## Films that contain lead, with band gap and surface energy

The table lists band gap and surface energy for 11 films that contain lead. All values were calculated with PBE in GPAW.

```json
[
  {"crystal": "CdPbSeS(11-20)", "crystal structure": "R3m", "film": "4.1 Å", "band gap (eV)": 1.9, "surface energy (J/m²)": 0.136},
  {"crystal": "PbS(10-10)", "crystal structure": "P6_3mc", "film": "14.2 Å", "band gap (eV)": 0.6, "surface energy (J/m²)": 0.270},
  {"crystal": "Pb6SeS5(100)", "crystal structure": "C2/m", "film": "19.2 Å", "band gap (eV)": 0.2, "surface energy (J/m²)": 0.379},
  {"crystal": "PbBi(110)", "crystal structure": "P4/mmm", "film": "7.5 Å", "band gap (eV)": 0.0, "surface energy (J/m²)": 0.402},
  {"crystal": "MgPb(110)", "crystal structure": "P4/mmm", "film": "15.7 Å", "band gap (eV)": 0.0, "surface energy (J/m²)": 0.443},
  {"crystal": "Sc2Pb(10-10)", "crystal structure": "P6_3/mmc", "film": "8.9 Å", "band gap (eV)": 0.0, "surface energy (J/m²)": 1.010},
  {"crystal": "PdPb2(101)", "crystal structure": "I4/mcm", "film": "6.8 Å", "band gap (eV)": 0.0, "surface energy (J/m²)": 0.515},
  {"crystal": "GePb2C(10-10)", "crystal structure": "P6_3mc", "film": "7.1 Å", "band gap (eV)": 0.0, "surface energy (J/m²)": 0.369},
  {"crystal": "LiPb(110)", "crystal structure": "CsCl type", "film": "22.7 Å", "band gap (eV)": 0.0, "surface energy (J/m²)": 0.476},
  {"crystal": "HgPtPb4(100)", "crystal structure": "I422", "film": "7.6 Å", "band gap (eV)": 0.0, "surface energy (J/m²)": 0.345},
  {"crystal": "Ge3SnPb2(100)", "crystal structure": "I-4m2", "film": "6.7 Å", "band gap (eV)": 0.0, "surface energy (J/m²)": 0.509}
]
```

A larger band gap mostly goes with a lower surface energy here. Compare Pb6SeS5(100) (band gap 0.2 eV, surface energy 0.379 J/m²) with HgPtPb4(100) (band gap 0.0 eV, surface energy 0.345 J/m²). Pb6SeS5(100) has the larger band gap, yet the higher surface energy.